Crystals of space group Cc: mean nearest-neighbour distance and Debye temperature

All of the numbers in the following table come from calculations with PET-MAD-S 1.6, run in UPET. They give the mean nearest-neighbour distance and Debye temperature of 8 crystals of space group Cc. It is worth remembering that such calculations say nothing about whether each of these crystals can be produced, and a few of them exist only on paper.

| crystal | mean nearest-neighbour distance (Å) | elastic Debye temperature (K) |
|---|---|---|
| MgCd2TeS2 | 2.551 | 214.36 |
| Cu2HgSiTe3Se | 2.496 | 174.50 |
| GaInTeS2 | 2.400 | 205.33 |
| Si2Ge3Sn | 2.435 | 340.11 |
| AlAuS3 | 2.352 | 277.72 |
| Si5GeP8 | 2.241 | 446.85 |
| GaAuS3 | 2.336 | 224.10 |
| AlGa2Cd3Bi3Te3 | 2.744 | 179.51 |

Of all the crystals listed, AlGa2Cd3Bi3Te3 has the largest mean nearest-neighbour distance (2.744 Å) and Si5GeP8 the smallest (2.241 Å). The Debye temperature and the mean nearest-neighbour distance generally move in opposite directions here: where the Debye temperature is higher, the mean nearest-neighbour distance is usually smaller. The comparison of Si2Ge3Sn with GaAuS3 goes against the trend. Although Si2Ge3Sn has the higher Debye temperature of the two, 340.11 K rather than 224.10 K, its mean nearest-neighbour distance is larger: 2.435 Å against 2.336 Å.